This table covers 9 films with (100) faces. The mean nearest-neighbour distance and density of states near the Fermi level shown for each were calculated with r2SCAN, with the unnamed code as the code.

| crystal | crystal structure | film | mean nearest-neighbour distance (Å) | DOS within 0.2 eV of the Fermi level (states/eV per atom) |
|---|---|---|---|---|
| LuNi2Ge2(100) | I4/mmm | 6.0 Å | 2.408 | 0.6 |
| Nb3Si3As2N(100) | – | 10 Å, N at the surface | 2.402 | 0.3 |
| TiWO4(100) | Pmma | 7.9 Å | 1.865 | 0.2 |
| TlCu2Se2(100) | I4/mmm | 3.8 Å | 2.481 | 0.3 |
| Ta4W(100) | I4/m | 10.9 Å | 2.733 | 1.0 |
| TiAl2(100) | Cmmm | 7.9 Å | 2.741 | 0.7 |
| V2In(100) | I4/mmm | 7.9 Å | 2.542 | 1.1 |
| LaNiSi(100) | I4_1md | 8.4 Å | 2.523 | 0.7 |
| TiNiGe2(100) | Pmn2_1 | 5.8 Å | 2.478 | 0.7 |

The largest mean nearest-neighbour distance in the table belongs to TiAl2(100) (2.741 Å), and the smallest to TiWO4(100) (1.865 Å). Broadly speaking, the crystals whose mean nearest-neighbour distance is larger are also the ones whose density of states near the Fermi level is higher. One exception is TiAl2(100) compared with V2In(100): TiAl2(100) has the larger mean nearest-neighbour distance of the two (2.741 Å against 2.542 Å), yet its density of states near the Fermi level is lower (0.7 states/eV per atom against 1.1 states/eV per atom). TlCu2Se2(100) and TiNiGe2(100) have nearly the same mean nearest-neighbour distance (2.481 Å and 2.478 Å), but clearly different densities of states near the Fermi level: 0.3 states/eV per atom for TlCu2Se2(100) and 0.7 states/eV per atom for TiNiGe2(100).